**Formation energies for crystals of four elements**

We calculated the formation energies for 11 crystals of four elements with PBE in SIESTA 5.4.2, and the results are listed below. The mean atomic mass in the table is not a result of the calculations. It follows directly from the chemical formula.

```
crystal             mean atomic mass (u)  formation energy (eV/atom)
La3YAl4O12 (Im-3m)                    40                      −3.422
ZrTi2NbO8 (Imm2)                      34                      −3.049
InFeH2O4 (Pm)                         30                      −1.284
Nb4VC2N3 (P-6m2)                      49                      −0.913
CaGa2GeTe (P6_3mc)                    76                      −0.492
Zr2TiWSi8 (C222)                      53                      −0.473
Ta2W3MoN6 (P3m1)                      91                      −0.470
GaInBN3 (Cm)                          40                      −0.249
TiTaAl3Ag (Amm2)                      70                      −0.190
In3SbAsP (P3m1)                       95                      −0.174
GaIn2As2N (P3m1)                      77                       0.091
```

As a general tendency, the mean atomic mass is higher where the formation energy is higher. GaInBN3 and CaGa2GeTe go against this. With −0.249 eV/atom, GaInBN3 has the higher formation energy (for CaGa2GeTe it is −0.492 eV/atom), but the mean atomic mass of GaInBN3, 40 u, is lower than that of CaGa2GeTe, 76 u. Of all the crystals in the table, GaIn2As2N has the highest formation energy, 0.091 eV/atom, and La3YAl4O12 has the lowest, −3.422 eV/atom.